# Elastic constant C44, elastic constant C13 and elastic constant C11 for a set of crystals that contain zinc

In the table below, 14 crystals that contain zinc are listed together with their elastic constant C44, elastic constant C13 and elastic constant C11, which were calculated with SevenNet-0 using SevenNet.

| crystal | structure | C44 (GPa) | C13 (GPa) | C11 (GPa) |
|---|---|---|---|---|
| Zn3BN3 | P4/mmm | 51.67 | 81 | 283.6 |
| MgZnGeSnO6 | R3 | 36.23 | 76 | 273.1 |
| ZnCdGeSnO6 | R3 | 22.91 | 50 | 244.7 |
| Zn2Ga2CdO6 | R3m | 30.85 | 102 | 185.7 |
| Zn3Cu2O5 | R3m | 22.64 | 92 | 182.3 |
| Zr4ZnGeC2 | P-6m2 | 46.45 | 94 | 179.2 |
| ZnCrFeHg | P4mm | 47.87 | 102 | 145.2 |
| Zn2PdPt | P4/mmm | 39.41 | 129 | 131.2 |
| Zn2Be2SeS3 | P3m1 | 29.96 | 40 | 114.6 |
| ZnPtSe2 | P-3m1 | 2.51 | 69 | 111.1 |
| EuZn2AsP | P3m1 | 19.93 | 44 | 95.4 |
| LaZnGa | P-6m2 | 11.57 | 48 | 87.4 |
| Li3ZnSn | R3m | 6.00 | 20 | 66.0 |
| Mg6ZnSn | P4/mmm | 6.32 | 34 | 54.6 |

- Of the crystals listed, Zn3BN3 has the highest elastic constant C44, at 51.67 GPa, and ZnPtSe2 the lowest, at 2.51 GPa.
- A higher elastic constant C11 tends to go with a higher elastic constant C44 in this table.
- ZnCdGeSnO6 and ZnCrFeHg run against this tendency. Although ZnCdGeSnO6 has the higher elastic constant C11 (244.7 GPa, compared with 145.2 GPa for ZnCrFeHg), its elastic constant C44 of 22.91 GPa is lower than the 47.87 GPa of ZnCrFeHg.
- A similar elastic constant C11 does not imply a similar elastic constant C44: Zn3Cu2O5 and Zr4ZnGeC2, at 182.3 GPa and 179.2 GPa, have an elastic constant C44 of 22.64 GPa and 46.45 GPa respectively.